**Results for films that contain aluminium, surface energy and band gap**

I calculated the surface energy and band gap of 8 films that contain aluminium with r2SCAN in VASP. The results are in the table.

| crystal | crystal structure | film | surface energy (J/m²) | band gap (eV) |
|---|---|---|---|---|
| Al3Cu2(11-20) | P-3m1 | 8.2 Å | 1.10 | 0.00 |
| TaNb2Al9(001) | Immm | 11.5 Å | 2.14 | 0.00 |
| ZrAlMoN3(110) | I4mm | 6.5 Å | 1.40 | 0.00 |
| Al5CoRu4(110) | P4/mmm | 8.3 Å | 2.44 | 0.00 |
| Al4Cu(110) | I4/mmm | 4.0 Å | 1.26 | 0.00 |
| AlB3P2N2(010) | Cm | 4.6 Å | 0.94 | 0.70 |
| AlGa2In2Sb5(11-20) | R3m | 4.5 Å | 0.41 | 1.37 |
| Al5SbAs3P(11-20) | R3m | 4.0 Å | 0.62 | 2.25 |

Of the crystals in the table, Al5CoRu4(110) has the highest surface energy, 2.44 J/m², and AlGa2In2Sb5(11-20) the lowest surface energy, 0.41 J/m². The surface energy and the band gap mostly run opposite: where the surface energy is higher, the band gap tends to be smaller. Not every pair follows the tendency. Al5SbAs3P(11-20) has a higher surface energy than AlGa2In2Sb5(11-20) (0.62 J/m² against 0.41 J/m²), yet its band gap of 2.25 eV is larger than the 1.37 eV of AlGa2In2Sb5(11-20).